Each of the 16 point defects in crystals that contain zirconium below appears with its distance to the site's neighbours and change in volume per atom, computed with PET-MAD-S 1.6 in UPET.

| crystal | crystal structure | defect | mean distance to neighbours (Å) | change in volume (%) |
|---|---|---|---|---|
| Zr2Hf3C5 | R-3m | 20% N | 2.3464 | -1.7 |
| ZrHf3N4 | Pm-3m | Mo-doped, cell of 32 atoms | 2.2517 | -1.1 |
| ZrHfN | Pmn2_1 | Nb-doped, cell of 24 atoms | 2.2256 | -1.1 |
| ZrHf2C2 | R-3m | Nb-doped, cell of 35 atoms | 2.3352 | -1.0 |
| ZrHfSbAs | P6_3mc | Nb-doped, cell of 32 atoms | 2.7783 | -0.7 |
| BaZrAg2Sb4 | P4mm | W-doped, cell of 32 atoms | 3.2509 | -0.7 |
| LaZr3Si4 | Pm | 8.33% Nb, −0.75% biaxial strain in the (001) plane | 2.7658 | -0.6 |
| ZrTiSi4 | Amm2 | Mo-doped, cell of 30 atoms | 2.6664 | -0.3 |
| Zr2CN | P4/mmm | Hf-doped, cell of 32 atoms | 2.3007 | -0.2 |
| ZrAlNi | P-62m | 11.1% Ga | 2.8323 | -0.2 |
| LiZrSiP | P4/nmm | Zn-doped, cell of 32 atoms | 2.5145 | -0.1 |
| ZrN | NiAs type | C-doped, +0.8% biaxial strain in the (0001) plane, cell of 36 atoms | 2.3032 | 0.1 |
| ZrHf2Ti2N5 | C2/m | Mo-doped, cell of 30 atoms | 2.2491 | 0.3 |
| ZrTi3Si8 | Amm2 | 4.17% Ge | 2.5388 | 0.5 |
| ZrTi2N3 | I4/mmm | Nb-doped, cell of 30 atoms | 2.2477 | 0.6 |
| Zr3CN | R3c | 12.5% S | 2.4775 | 1.8 |

Between distance to the site's neighbours and change in volume per atom, the table shows no evident trend.